Listed below are the effective hole mass and density of 21 crystals that contain sodium. All values were calculated with r2SCAN in VASP 6.6.1.

| crystal | hole mass (mₑ) | density (g/cm³) |
|---|---|---|
| NaN3 (R-3m) | 2.1 | 1.9 |
| NaZr2BiO6 (R3) | 3.5 | 6.2 |
| Na3BSe3 (C2/c) | 1.5 | 3.2 |
| NaTi2BiO6 (P4mm) | 0.6 | 5.6 |
| Na4Ag5P3 (P-1) | 0.6 | 3.1 |
| K2NaSb (P6_3mc) | 1.1 | 2.4 |
| Na2WSnO6 (R-3) | 3.1 | 6.3 |
| NaBr (rock salt) | 1.0 | 3.3 |
| Na2AgI3 (P-3m1) | 1.0 | 4.7 |
| NaMgBi (P4/nmm) | 0.3 | 5.0 |
| Na3TaS4 (I-43m) | 0.9 | 3.4 |
| Na12Zn2SeS7 (P3m1) | 0.8 | 2.5 |
| Na2NiO2 (Immm) | 3.5 | 3.7 |
| Na3Ag3As2 (R-3m) | 0.3 | 4.9 |
| NaBBr4 (Cmcm) | 2.3 | 3.2 |
| KNaTeO3 (P3) | 2.0 | 3.7 |
| Na6SbAsO8 (P23) | 4.1 | 3.3 |
| NaBr (Cmcm) | 1.4 | 3.1 |
| NaLiNb2Se6 (Amm2) | 0.8 | 3.3 |
| Na2Se (antifluorite) | 0.9 | 2.7 |
| NaCdSb (P4/nmm) | 0.2 | 5.2 |

The density is highest for Na2WSnO6 (6.3 g/cm³) and lowest for NaN3 (1.9 g/cm³). The data show no clear connection between the effective hole mass and the density. For the 3 crystals that contain bismuth, the mean density is 5.6 g/cm³, compared with 3.5 g/cm³ for the rest.